All values in the table are calculated. They cover the maximum zone-centre phonon frequency without LO shift, density of states near the Fermi level, Young's modulus and transverse speed of sound of 17 crystals that contain silicon and come from PBEsol runs in the unnamed code.

| crystal | structure | max. phonon at Γ, no LO shift (cm⁻¹) | DOS within 0.2 eV of the Fermi level (states/eV per atom) | Young's modulus (GPa) | transverse speed of sound (km/s) |
|---|---|---|---|---|---|
| NbNiSi | half-Heusler | 307.0 | 0.9 | 204.9 | 3.389 |
| Pd4SiGe | P4/mmm | 368.4 | 0.3 | 131.3 | 2.266 |
| ThGaSi | I-4m2 | 379.9 | 0.7 | 133.2 | 2.418 |
| Mn3Si | P6_3/mmc | 385.9 | 1.4 | 172.1 | 2.945 |
| ThRu2Si2 | I4/mmm | 394.1 | 0.5 | 237.5 | 3.103 |
| TiNbSi3Ge | C2 | 402.3 | 0.3 | 299.0 | 4.692 |
| HfIrSi | P-62m | 402.9 | 0.5 | 304.6 | 2.883 |
| WMoSi2Ge2 | P4/mmm | 420.8 | 0.1 | 400.0 | 4.241 |
| WMoSiGe | P3m1 | 432.4 | 0.4 | 283.8 | 3.252 |
| VW2Si6 | C2/m | 434.3 | 0.3 | 411.0 | 4.580 |
| Mo2SiP | P-6m2 | 450.8 | 0.4 | 329.2 | 4.245 |
| Ti3Mo3Si4 | Amm2 | 476.9 | 0.7 | 295.1 | 4.329 |
| Ti3W3Si4 | Amm2 | 485.2 | 0.7 | 315.5 | 3.671 |
| ZrVSiC | P4/mmm | 490.6 | 0.6 | 227.8 | 4.011 |
| Ti2WSi2 | P4/mbm | 495.1 | 0.4 | 310.8 | 4.040 |
| Ti3Ta3SiGe2 | P-62m | 497.0 | 0.8 | 238.9 | 3.038 |
| MoSiC2 | R3m | 778.8 | 0.4 | 259.2 | 4.302 |

The transverse speed of sound generally follows the Young's modulus: where one is higher, the other is usually higher. Compare HfIrSi and ZrVSiC: 304.6 GPa against 227.8 GPa for the Young's modulus, but 2.883 km/s against 4.011 km/s for the transverse speed of sound, so the transverse speed of sound of HfIrSi is lower despite its higher Young's modulus. Likewise, WMoSi2Ge2 has a higher Young's modulus than TiNbSi3Ge (400.0 GPa and 299.0 GPa respectively), although the transverse speed of sound of WMoSi2Ge2, 4.241 km/s, is lower than that of TiNbSi3Ge, 4.692 km/s. TiNbSi3Ge has the highest transverse speed of sound in the table (4.692 km/s), and Pd4SiGe the lowest transverse speed of sound (2.266 km/s).